Crystals of space group Imm2: computed refractive index and minimum direct gap

The table below lists refractive index and minimum direct gap for 7 crystals of space group Imm2, all calculated with r2SCAN in the unnamed plane-wave code.

| crystal | long-wavelength refractive index | minimum direct gap (eV) |
|---|---|---|
| Mg2Zn2CdO5 | 1.98 | 1.328 |
| Y2Sc2Ga2InN7 | 2.94 | 1.603 |
| Mg2Zn2CdS5 | 2.17 | 2.657 |
| LuYIn2O6 | 2.05 | 2.800 |
| MgZn4S5 | 2.25 | 2.901 |
| ZnSiO3 | 1.94 | 3.257 |
| LuYGa2O6 | 2.05 | 4.634 |

The largest minimum direct gap in the table belongs to LuYGa2O6, at 4.634 eV, and the smallest to Mg2Zn2CdO5, at 1.328 eV. Knowing the minimum direct gap of a crystal here tells you little about its refractive index.